Data memo: elastic constant C12, elastic constant C11, elastic constant C33 and elastic constant C44 of crystals that contain titanium

The table lists the elastic constant C12, elastic constant C11, elastic constant C33 and elastic constant C44 of 6 crystals that contain titanium, calculated with r2SCAN+D3(BJ) in VASP.

```
crystal            C12 (GPa)  C11 (GPa)  C33 (GPa)  C44 (GPa)
HfTiS4 (P3m1)           30.7        153      40.36          8
TiSe2 (CdI2 type)       27.0        122      40.48         15
TiTe2 (CdI2 type)       20.0         85      41.37         18
TiSeS (P3m1)            29.6        135      45.35         14
TiSeS (P-3m1)           28.6        137      45.85         15
TiS2 (CdI2 type)        31.9        158      47.51         16
```

TiS2 has the highest elastic constant C12 in the table, 31.9 GPa, and TiTe2 the lowest, 20.0 GPa. Crystals with a higher elastic constant C12 mostly have a higher elastic constant C11 as well.

The tendency does not hold for TiSeS (P3m1) and TiSeS (P-3m1). Although TiSeS (P3m1) has the higher elastic constant C12, 29.6 GPa against 28.6 GPa, its elastic constant C11 of 135 GPa is lower than the 137 GPa of TiSeS (P-3m1). The series TiS2 31.9 GPa, TiSe2 27.0 GPa, TiTe2 20.0 GPa replaces one element by the next one down its group. The elastic constant C12 decreases at every step.